# Crystals of space group Pm and their calculated density of states near the Fermi level and mean nearest-neighbour distance

The density of states near the Fermi level and mean nearest-neighbour distance of 9 crystals of space group Pm were calculated with PBE+D3(BJ), using VASP, and are collected in the table. Mean atomic masses were determined from the formulas and are not computed results.

```json
[
  {"crystal": "VAlSe2S2", "DOS within 0.2 eV of the Fermi level (states/eV per atom)": 0.404, "mean atomic mass (u)": 50.00, "mean nearest-neighbour distance (Å)": 2.37},
  {"crystal": "NbMoS4", "DOS within 0.2 eV of the Fermi level (states/eV per atom)": 0.477, "mean atomic mass (u)": 52.85, "mean nearest-neighbour distance (Å)": 2.42},
  {"crystal": "TaAlSe2S2", "DOS within 0.2 eV of the Fermi level (states/eV per atom)": 0.192, "mean atomic mass (u)": 71.67, "mean nearest-neighbour distance (Å)": 2.45},
  {"crystal": "VSnSe3S", "DOS within 0.2 eV of the Fermi level (states/eV per atom)": 0.502, "mean atomic mass (u)": 73.10, "mean nearest-neighbour distance (Å)": 2.49},
  {"crystal": "ReMoSeS3", "DOS within 0.2 eV of the Fermi level (states/eV per atom)": 0.454, "mean atomic mass (u)": 76.22, "mean nearest-neighbour distance (Å)": 2.41},
  {"crystal": "ScVAs3I3", "DOS within 0.2 eV of the Fermi level (states/eV per atom)": 0.465, "mean atomic mass (u)": 87.67, "mean nearest-neighbour distance (Å)": 2.63},
  {"crystal": "ZrSnTe2Se2", "DOS within 0.2 eV of the Fermi level (states/eV per atom)": 0.288, "mean atomic mass (u)": 103.85, "mean nearest-neighbour distance (Å)": 2.75},
  {"crystal": "HfVTe2Se2", "DOS within 0.2 eV of the Fermi level (states/eV per atom)": 0.475, "mean atomic mass (u)": 107.10, "mean nearest-neighbour distance (Å)": 2.62},
  {"crystal": "TaPtAs2Br2", "DOS within 0.2 eV of the Fermi level (states/eV per atom)": 0.375, "mean atomic mass (u)": 114.28, "mean nearest-neighbour distance (Å)": 2.58}
]
```

The smallest mean nearest-neighbour distance in the table is that of VAlSe2S2 (2.37 Å), and the largest mean nearest-neighbour distance is that of ZrSnTe2Se2 (2.75 Å). The data show a tendency for the mean atomic mass to be higher in crystals whose mean nearest-neighbour distance is larger. The tendency does not hold for TaAlSe2S2 relative to ReMoSeS3: with 2.45 Å against 2.41 Å, TaAlSe2S2 has the larger mean nearest-neighbour distance, but its mean atomic mass of 71.67 u is lower than that of ReMoSeS3, 76.22 u. Likewise, ScVAs3I3 has a larger mean nearest-neighbour distance than TaPtAs2Br2 (2.63 Å and 2.58 Å, respectively), while the mean atomic mass of ScVAs3I3 (87.67 u) is lower than that of TaPtAs2Br2 (114.28 u).